Maximum gap near the Fermi level, maximum shift of a host atom, outward shift of the neighbours and defect formation energy of point defects in crystals that contain aluminium

For 6 point defects in crystals that contain aluminium, maximum gap near the Fermi level, maximum shift of a host atom, outward shift of the neighbours and defect formation energy were calculated with PBEsol using Quantum ESPRESSO 7.5. The results are tabulated below.

| crystal | crystal structure | defect | max. gap near the Fermi level (eV) | max. shift of a host atom (Å) | mean outward shift of neighbours (Å) | defect formation energy (eV) |
|---|---|---|---|---|---|---|
| Mg3Al2O6 | R3m | Mg vacancy (site 2 of 3), cell of 43 atoms | 3.02 | 0.218 | 0.2 | 8.476 |
| ScAlCdO4 | R3m | Cd-on-Sc antisite, cell of 28 atoms | 1.81 | 0.163 | 0.1 | 8.088 |
| Al2SiO5 | P-1 | O vacancy (site 9 of 10), cell of 31 atoms | 4.05 | 0.218 | −0.2 | 6.167 |
| SrAl2B2O7 | R32 | B vacancy, cell of 35 atoms | 3.57 | 0.436 | −0.1 | 11.205 |
| ScAl2N3 | Cm | Al-on-Sc antisite (site 2 of 2), cell of 36 atoms | 3.55 | 0.197 | −0.1 | 0.310 |
| GaAlN2 | P3m1 | Ga-on-Al antisite, −2% biaxial strain in the (0001) plane, cell of 36 atoms | 2.83 | 0.056 | 0.0 | 1.808 |

Crystals with a larger maximum gap near the Fermi level mostly have a larger maximum shift of a host atom. Against this tendency, the O vacancy in Al2SiO5 has a larger maximum gap near the Fermi level than the B vacancy in SrAl2B2O7 (4.05 eV against 3.57 eV) and still a smaller maximum shift of a host atom (0.218 Å against 0.436 Å). For the B vacancy in SrAl2B2O7 and the Al-on-Sc antisite in ScAl2N3, the maximum gap near the Fermi level is nearly equal (3.57 eV, 3.55 eV), whereas the maximum shift of a host atom is clearly not (0.436 Å, 0.197 Å). The B vacancy in SrAl2B2O7 has the largest maximum shift of a host atom in the table, 0.436 Å. The smallest maximum shift of a host atom, 0.056 Å, belongs to the Ga-on-Al antisite in GaAlN2. Only neutral defects are considered. Atoms are exchanged with the pure elements.